Calculated surface energy and mean nearest-neighbour distance for films that contain indium

For 6 films that contain indium, I give the surface energy and mean nearest-neighbour distance below. These are calculated values, obtained with SevenNet-0 as implemented in SevenNet 0.13.0.

```
crystal	crystal structure	film	surface energy (J/m²)	mean nearest-neighbour distance (Å)
ScInN2(110)	P4/mmm	11.4 Å	0.752	2.240
In3Ni2(0001)	P-3m1	10.6 Å	0.613	2.649
In4CuAg(100)	I422	10.3 Å	0.394	2.802
YSc2In2N5(010)	Immm	9.3 Å	0.838	2.270
In2NiAgPd(11-20)	P3m1	4.4 Å	0.789	2.696
InN(10-10)	wurtzite	12.3 Å	1.108	2.137
```

The highest surface energy in the table belongs to InN(10-10), at 1.108 J/m², and the lowest to In4CuAg(100), at 0.394 J/m². I see a tendency for a higher surface energy to go with a smaller mean nearest-neighbour distance. It is not without exceptions. Compare YSc2In2N5(010) with ScInN2(110): YSc2In2N5(010) has the higher surface energy (0.838 J/m² versus 0.752 J/m²), but a mean nearest-neighbour distance (2.270 Å) that is larger than that of ScInN2(110) (2.240 Å). Averaged over the 3 crystals that contain nitrogen, the surface energy is 0.899 J/m², against 0.599 J/m² for the rest.